Below are the density and lattice parameter a of 14 crystals of space group P3_121. None of these numbers are measured. They come from SevenNet-l3i5 calculations done in SevenNet 0.13.0. The mean atomic mass is listed for reference. It is fixed by the formula rather than computed.

| crystal | density (g/cm³) | mean atomic mass (u) | a (Å) |
|---|---|---|---|
| HgTe | 8.206 | 164 | 4.6901 |
| Te | 5.983 | 128 | 4.5517 |
| HfO2 | 4.650 | 70 | 6.2214 |
| GaBiO4 | 5.541 | 57 | 5.3457 |
| BeBr2 | 3.479 | 56 | 6.2872 |
| AlBiO4 | 5.075 | 50 | 5.2763 |
| AlSbO4 | 3.655 | 35 | 5.3014 |
| GaAsO4 | 3.949 | 35 | 5.1128 |
| AlAsO4 | 3.164 | 28 | 5.1338 |
| GaPO4 | 3.357 | 27 | 5.0101 |
| BeCl2 | 2.035 | 27 | 5.8722 |
| AlPO4 | 2.448 | 20 | 5.0633 |
| SiO2 | 2.479 | 20 | 5.0288 |
| BeH2 | 0.811 | 4 | 4.1542 |

Looking at the density, the range runs from 0.811 g/cm³ for BeH2 up to 8.206 g/cm³ for HgTe. In most cases, a crystal whose mean atomic mass is higher also has a density that is higher. An example that does not fit is BeBr2 against GaAsO4: 56 u against 35 u in mean atomic mass, but 3.479 g/cm³ against 3.949 g/cm³ in density, so the density of BeBr2 is lower. The volume per atom explains why BeBr2 is less dense than GaAsO4 despite its heavier atoms. In BeBr2 it is 26.860 Å³, in GaAsO4 it is 14.623 Å³, and density is mean atomic mass divided by that volume. The series AlPO4 2.448 g/cm³, AlAsO4 3.164 g/cm³, AlSbO4 3.655 g/cm³, AlBiO4 5.075 g/cm³ changes one element down a group, and the density increases each time. The mean density is 2.108 g/cm³ for the 3 crystals that contain beryllium and 4.410 g/cm³ for all the others.